### Table of change in volume per atom, maximum gap near the Fermi level and distance to the site's neighbours for gold-doped crystals that contain selenium

Listed here are 7 gold-doped crystals that contain selenium together with their change in volume per atom, maximum gap near the Fermi level and distance to the site's neighbours, which were obtained from r2SCAN+rVV10 calculations in the unnamed plane-wave code.

| crystal | crystal structure | defect | change in volume (%) | max. gap near the Fermi level (eV) | mean distance to neighbours (Å) |
|---|---|---|---|---|---|
| Bi2SeO2 | I4/mmm | Au-doped, cell of 25 atoms | 5.2 | 0.78 | 2.553 |
| Cu2ZnSnSe4 | I-42m | Au-doped, cell of 32 atoms | 1.5 | 0.24 | 2.565 |
| GaSe | P-6m2 | Au-doped, cell of 32 atoms | -0.6 | 0.70 | 2.492 |
| Sn2Pb4Te5Se | P3m1 | Au-doped, cell of 36 atoms | -1.1 | 0.50 | 3.087 |
| InSe | P-6m2 | Au-doped, cell of 32 atoms | -1.1 | 0.32 | 2.567 |
| Pb7Se2S5 | P-1 | Au-doped, cell of 28 atoms | -1.8 | 0.62 | 2.947 |
| Ge2Sn4Te3Se3 | Pm | Au-doped, cell of 24 atoms | -2.1 | 0.27 | 2.996 |

With 5.2 %, Au-doped Bi2SeO2 shows the largest change in volume per atom in the table, while the smallest change in volume per atom, -2.1 %, belongs to Au-doped Ge2Sn4Te3Se3. There is a general tendency for the distance to the site's neighbours to be smaller where the change in volume per atom is larger. This does not hold for Au-doped Sn2Pb4Te5Se compared with Au-doped Pb7Se2S5. With a larger change in volume per atom, -1.1 % versus -1.8 %, Au-doped Sn2Pb4Te5Se nonetheless has a larger distance to the site's neighbours, 3.087 Å versus 2.947 Å.